### Crystals of two elements: Young's modulus, mean nearest-neighbour distance and formation energy

For 12 crystals of two elements, the Young's modulus, mean nearest-neighbour distance and formation energy were calculated with rVV10 in the unnamed plane-wave code and are given in the table.

```
crystal           Young's modulus (GPa)  mean nearest-neighbour distance (Å)  formation energy (eV/atom)
MoO3 (Pnma)                       103.5                                 1.78                     −2.0863
ZnS (P6_222)                       99.0                                 2.41                     −0.7508
ZrSe2 (Pca2_1)                     80.7                                 2.68                     −1.1951
GeSe (NiAs type)                   75.7                                 2.89                     −0.1924
GeP (C2/m)                         66.6                                 2.39                     −0.0158
WTe2 (R3m)                         64.4                                 2.77                      0.0315
MoTe2 (R3m)                        60.9                                 2.77                     −0.1767
MoSe3 (Cmcm)                       51.8                                 2.42                     −0.0265
HgS (P3_221)                       33.8                                 2.43                     −0.2139
SnO (Pmn2_1)                       29.7                                 2.17                     −1.3655
SnI2 (R-3m)                        19.5                                 3.23                     −0.8846
CO2 (Cmce)                         12.4                                 1.17                     −1.4394
```

A Young's modulus of 103.5 GPa is calculated for MoO3, the highest value in the table. The lowest, 12.4 GPa, belongs to CO2. Sorting by the Young's modulus does not bring the formation energy into any recognisable order.